Calculated density, mean nearest-neighbour distance and formation energy of crystals that contain silicon

Calculations with r2SCAN in the unnamed plane-wave code gave the density, mean nearest-neighbour distance and formation energy shown below for 18 crystals that contain silicon. The column for mean atomic mass follows directly from each formula and involves no calculation of the crystal.

```
crystal                mean atomic mass (u)  density (g/cm³)  mean nearest-neighbour distance (Å)  formation energy (eV/atom)
SiGe5P8 (Cc)                          45.64            3.500                                 2.29                      0.1168
Si2GeSn5 (I-42m)                      90.29            5.088                                 2.66                      0.1005
SiGe (P3m1)                           50.36            3.915                                 2.39                      0.0163
SiPbAs2 (I-42d)                       96.28            6.346                                 2.52                     -0.0247
ZnSiSbAs (I2_12_12_1)                 72.54            4.939                                 2.47                     -0.1156
VMoSi2Ge2 (Aem2)                      58.05            6.953                                 2.60                     -0.2297
TiVSi2Ge2 (P2)                        50.04            5.872                                 2.52                     -0.3311
SiC (P6_3mc)                          20.05            3.222                                 1.89                     -0.3557
Co3PdSi8 (C2/m)                       42.32            5.323                                 2.30                     -0.3669
Ti4W3MoSi8 (Pm)                       66.48            7.695                                 2.49                     -0.3903
CoNi4Si10 (Immm)                      38.30            4.974                                 2.30                     -0.3924
HfTi2VSi4 (Pmmm)                      54.69            6.149                                 2.57                     -0.4208
NbMoSi4 (Cmmm)                        50.20            5.960                                 2.65                     -0.4324
Ca3SiSe (P3m1)                        45.46            2.631                                 2.96                     -0.9604
TiSiN2O (Cc)                          23.99            2.836                                 1.71                     -1.8929
HfZn2SiO6 (R3)                        43.33            7.230                                 1.86                     -2.5702
Ti2SiGeO8 (Immm)                      27.04            4.735                                 1.84                     -2.7949
Zr2SiGeO8 (Imm2)                      34.26            5.313                                 1.85                     -2.8663
```

The mean nearest-neighbour distance is largest for Ca3SiSe, at 2.96 Å, and smallest for TiSiN2O, at 1.71 Å. Most crystals with a larger mean nearest-neighbour distance also show a higher mean atomic mass.

Compare Ca3SiSe and ZnSiSbAs. The mean nearest-neighbour distance is 2.96 Å for Ca3SiSe and 2.47 Å for ZnSiSbAs, and the mean atomic mass is 45.46 u for Ca3SiSe and 72.54 u for ZnSiSbAs. The crystal with the larger mean nearest-neighbour distance thus has the lower mean atomic mass, against the tendency. The comparison of NbMoSi4 with Ti4W3MoSi8 gives another exception. The values of mean nearest-neighbour distance are 2.65 Å for NbMoSi4 and 2.49 Å for Ti4W3MoSi8, and those of mean atomic mass are 50.20 u and 66.48 u. The mean nearest-neighbour distance of NbMoSi4 is thus larger, while its mean atomic mass is lower. With a mean nearest-neighbour distance of 2.66 Å for Si2GeSn5 and 2.65 Å for NbMoSi4, the two are almost equal in mean nearest-neighbour distance. Their mean atomic mass, at 90.29 u and 50.20 u, is not.